Listed here are 10 crystals that contain sodium with their mean nearest-neighbour distance and density, as calculated with PBE in Quantum ESPRESSO.

| crystal | structure | mean nearest-neighbour distance (Å) | density (g/cm³) |
|---|---|---|---|
| NaAlTe2 | I4/mcm | 2.8569 | 4.272 |
| NaAuCl2 | P4/mmm | 2.7671 | 5.418 |
| Na2PdAs2 | Cmcm | 2.7263 | 4.273 |
| NaAl2P | P6_222 | 2.6266 | 2.103 |
| NaH | rock salt | 2.4172 | 1.411 |
| NaLaPb2O6 | I-42m | 2.2605 | 7.461 |
| NaScO2 | R-3m | 2.2233 | 3.455 |
| NaPb2IO6 | Fm-3m | 2.1419 | 7.704 |
| NaBiH6 | R-3 | 1.9610 | 3.551 |
| RbNaH2O2 | Pm | 1.5038 | 2.289 |

The largest mean nearest-neighbour distance in the table belongs to NaAlTe2 (2.8569 Å), the smallest to RbNaH2O2 (1.5038 Å). In this table the density and the mean nearest-neighbour distance show no clear relation.